Results for point defects in crystals that contain iodine: substitution energy and distance to the site's neighbours

Calculations with PET-OMat-S in UPET gave the substitution energy and distance to the site's neighbours of 10 point defects in crystals that contain iodine. These values are collected in the table.

<table>
<tr><th>crystal</th><th>crystal structure</th><th>defect</th><th>substitution energy (eV)</th><th>mean distance to neighbours (Å)</th></tr>
<tr><td>GdBi2IO4</td><td>P4/mmm</td><td>Y-doped, cell of 32 atoms</td><td>-0.17</td><td>2.408</td></tr>
<tr><td>Cs3La3Si2I4</td><td>Cc</td><td>Ba-doped, cell of 24 atoms</td><td>-0.14</td><td>3.289</td></tr>
<tr><td>ScSnSe2I</td><td>I-4m2</td><td>Al-doped, cell of 25 atoms</td><td>0.08</td><td>2.789</td></tr>
<tr><td>YCI</td><td>–</td><td>Lu-doped, sheet, cell of 24 atoms</td><td>0.26</td><td>2.558</td></tr>
<tr><td>PbI2</td><td>–</td><td>Tl-doped, sheet, cell of 36 atoms</td><td>0.50</td><td>3.503</td></tr>
<tr><td>CdI2</td><td>–</td><td>Ga-doped, sheet, cell of 36 atoms</td><td>0.97</td><td>3.045</td></tr>
<tr><td>ZnI2</td><td>–</td><td>S-doped, sheet, cell of 36 atoms</td><td>1.29</td><td>2.256</td></tr>
<tr><td>Pd8PI</td><td>P-4</td><td>Te-doped, cell of 40 atoms</td><td>1.50</td><td>2.586</td></tr>
<tr><td>K3I2Cl</td><td>P-3m1</td><td>Te-doped, cell of 24 atoms</td><td>2.26</td><td>3.507</td></tr>
<tr><td>Cs2ZrI6</td><td>Fm-3m</td><td>Sb-doped, cell of 36 atoms</td><td>3.45</td><td>3.025</td></tr>
</table>

The distance to the site's neighbours ranges from 2.256 Å for S-doped ZnI2 to 3.507 Å for Te-doped K3I2Cl. The table shows no clear relation between the substitution energy and the distance to the site's neighbours. No charged defects are included. The energies are for atom exchange with the pure elements.